Below are the band gap and mean nearest-neighbour distance of 18 single layers. They come from LDA calculations in SIESTA.

```
crystal,band gap (eV),mean nearest-neighbour distance (Å)
InBiTe3,0.466,2.9794
ScSbTe3,1.081,2.9037
In2Te3,0.000,2.9010
ScSb3Te3Se3,0.743,2.7937
HfTeSe,0.000,2.7060
ReWTe4,0.000,2.6953
Sn3TeSeS4,0.864,2.6178
ReTeSe,0.000,2.5968
CuI,2.515,2.5848
SnS2,1.389,2.5743
HfTiAs2Br2,1.202,2.5588
ZnSnSe2,1.321,2.5561
Ge3TeSeS4,0.000,2.4503
GeAs,1.526,2.4495
PtSeS,1.380,2.4142
TaMoS4,0.000,2.4077
VReSe2S2,1.188,2.3720
MnS,0.000,2.2076
```

The 9 crystals that contain tellurium have a mean band gap of 0.350 eV. The others have a mean of 1.169 eV. In this table, band gap and mean nearest-neighbour distance show no clear relation.